Calculated change in volume per atom and density of states near the Fermi level of point defects in crystals that contain vanadium

This entry covers 21 point defects in crystals that contain vanadium. Their change in volume per atom and density of states near the Fermi level were calculated with PBE, using VASP.

\begin{tabular}{lrrrr}
\hline
crystal & crystal structure & defect & change in volume (\%) & DOS within 0.4 eV of the Fermi level (states/eV per atom) \\
\hline
ZrV2 & cubic Laves & 25\% Ti & -2.169 & 1.776 \\
ScVC2 & R-3m & 14.3\% Ti & -1.391 & 0.277 \\
V2B3 & Cmcm & 16.7\% C & -1.247 & 0.476 \\
NbVW2 & P2/m & 25\% Re & -1.172 & 0.643 \\
VCo2Sn & Heusler & Mn-doped, cell of 32 atoms & -0.074 & 0.777 \\
V3Co & Pm-3n & Ni-doped, cell of 32 atoms & 0.170 & 1.060 \\
V6FeNi & Pm-3 & Mn-doped, cell of 32 atoms & 0.178 & 1.039 \\
TaNbVN3 & P3m1 & 8.33\% O & 0.267 & 0.159 \\
TaNb2V3N6 & P-6m2 & 5.56\% C & 0.279 & 0.256 \\
Ti2V2Si7Ge & C2 & 7.14\% Cu & 0.524 & 0.421 \\
VWC2 & Pmm2 & 6.25\% B & 0.619 & 0.669 \\
TaVN2 & Cm & 16.7\% C & 0.748 & 0.191 \\
Ti4VCN4 & R3m & 8.33\% O & 0.795 & 0.486 \\
Ti3VSi2Ge2 & Pmmm & 25\% Al, −1.6\% biaxial strain in the (001) plane & 0.799 & 0.709 \\
Ti2NbVSi8 & Pmm2 & 6.25\% Ge & 0.867 & 0.453 \\
V2AlC & P6\_3/mmc & Nb-doped, cell of 32 atoms & 1.534 & 0.561 \\
VSi2 & P6\_422 & 16.7\% Ti & 1.759 & 0.431 \\
VW & Cmmm & 25\% Ti & 2.130 & 1.049 \\
Ta4VC5 & R-3m & 6.67\% P & 3.360 & 0.408 \\
VO2 & rutile & 12.5\% Bi, +2.4\% biaxial strain in the (001) plane & 5.340 & 0.424 \\
Nb3VC2N2 & P-6m2 & 16.7\% Bi & 15.217 & 0.497 \\
\hline
\end{tabular}

These data show no clear trend of density of states near the Fermi level with change in volume per atom. The change in volume per atom ranges from -2.169 % for ZrV2 with 25% Ti to 15.217 % for Nb3VC2N2 with 16.7% Bi.